# Values of maximum zone-centre phonon frequency without LO shift and density across crystals that contain molybdenum

What follows are 8 crystals that contain molybdenum with their maximum zone-centre phonon frequency without LO shift and density. Every value comes from our own LDA calculations in CP2K 2026.2.

| crystal | structure | max. phonon at Γ, no LO shift (cm⁻¹) | density (g/cm³) |
|---|---|---|---|
| MoTe2 | P6_3/mmc | 292.4 | 7.845 |
| MoTeSe | P6_3mc | 325.1 | 7.594 |
| MoP | WC type | 421.9 | 7.544 |
| MoP | NiAs type | 471.4 | 7.542 |
| MoSnTe4 | P-6m2 | 280.3 | 7.370 |
| CrMoSe4 | P-6m2 | 404.2 | 6.825 |
| ZrMoS4 | Pmmn | 396.8 | 4.725 |
| Al2Mo | antifluorite | 289.8 | 4.715 |

As far as this table goes, the maximum zone-centre phonon frequency without LO shift and the density are not related in any obvious way. Of all the entries, MoTe2 has the highest density, at 7.845 g/cm³, and Al2Mo has the lowest, at 4.715 g/cm³.

LDA usually gives volumes slightly smaller than measured, and so densities slightly too high.